What follows is a table of 12 point defects in crystals that contain zirconium with their density of states near the Fermi level and defect formation energy, each value calculated with PBEsol in VASP.

| crystal | crystal structure | defect | DOS within 0.4 eV of the Fermi level (states/eV per atom) | defect formation energy (eV) |
|---|---|---|---|---|
| ZrTiCoSi2 | I-4m2 | Co-on-Si antisite, cell of 25 atoms | 0.76 | -0.3 |
| ZrWC | P3m1 | W vacancy, cell of 26 atoms | 0.60 | 3.8 |
| ZrTaTe2Se2 | P2/m | Te-on-Ta antisite, cell of 24 atoms | 0.45 | 2.6 |
| ZrTaIr2Si2 | Pmn2_1 | Si-on-Ir antisite (site 2 of 2), cell of 24 atoms | 0.42 | 1.8 |
| ZrHfTi2N4 | Pmmm | Zr vacancy, cell of 31 atoms | 0.37 | 3.8 |
| ZrTa4C5 | I4/m | C vacancy (next to 4 Ta and 2 Zr), cell of 29 atoms | 0.32 | 0.6 |
| ZrN | rock salt | O interstitial, cell of 33 atoms | 0.32 | -0.2 |
| ZrCuSiAs | P4/nmm | As-on-Cu antisite, cell of 32 atoms | 0.29 | 2.5 |
| ZrTaC2 | P4/mmm | Zr vacancy, cell of 31 atoms | 0.27 | 7.0 |
| ZrC | rock salt | Zr vacancy, cell of 31 atoms | 0.27 | 7.5 |
| Zr8C3N5 | Cm | C-on-N antisite (site 5 of 5), cell of 32 atoms | 0.26 | 2.2 |
| ZrHfN2 | P-3m1 | Zr-on-Hf antisite, cell of 32 atoms | 0.26 | 0.1 |

Between the density of states near the Fermi level and the defect formation energy I can see no clear relation in this table. Among the crystals that contain silicon, of which there are 3, the mean density of states near the Fermi level comes to 0.49 states/eV per atom. The other crystals have a mean of 0.35 states/eV per atom.

The defects considered are neutral, and the energies are for exchanging atoms with the pure elements.